## Calculated values of density, elastic constant C13, elastic constant C11 and bulk modulus for crystals of space group P4/mmm that contain molybdenum

For 13 crystals of space group P4/mmm that contain molybdenum, the density, elastic constant C13, elastic constant C11 and bulk modulus were calculated with MACE-MPA-0 using MACE. The results are given in the table below.

```
crystal,density (g/cm³),C13 (GPa),C11 (GPa),bulk modulus (GPa)
Fe2Mo2N,8.793,109.9,309,205.2
Co4Ni5Mo3,9.611,155.2,291,203.2
Ta5CoMo4,13.641,153.6,432,247.7
CoRu2Mo,10.995,229.4,423,282.6
Cr5Mo3,8.507,178.9,490,280.1
V5Mo3,7.861,164.3,391,237.7
Ti2CoMo,7.189,119.3,238,160.3
ZrMoN2,7.902,155.2,396,282.6
TaNbMo6,10.813,181.0,413,291.0
Ba2MoGeO6,6.637,94.6,206,135.1
CoMoSi4,5.897,145.2,348,236.8
Al2CoMo,6.525,143.5,255,171.7
Na2TiMoO6,3.966,79.9,367,167.9
```

Of the crystals in the table, Cr5Mo3 had the highest elastic constant C11 (490 GPa) and Ba2MoGeO6 the lowest elastic constant C11 (206 GPa). When the crystals were compared pairwise, the one with the higher bulk modulus usually also had the higher elastic constant C11. Compared with Cr5Mo3, TaNbMo6 had a higher bulk modulus (291.0 GPa against 280.1 GPa) but a lower elastic constant C11 (413 GPa against 490 GPa), contrary to the trend.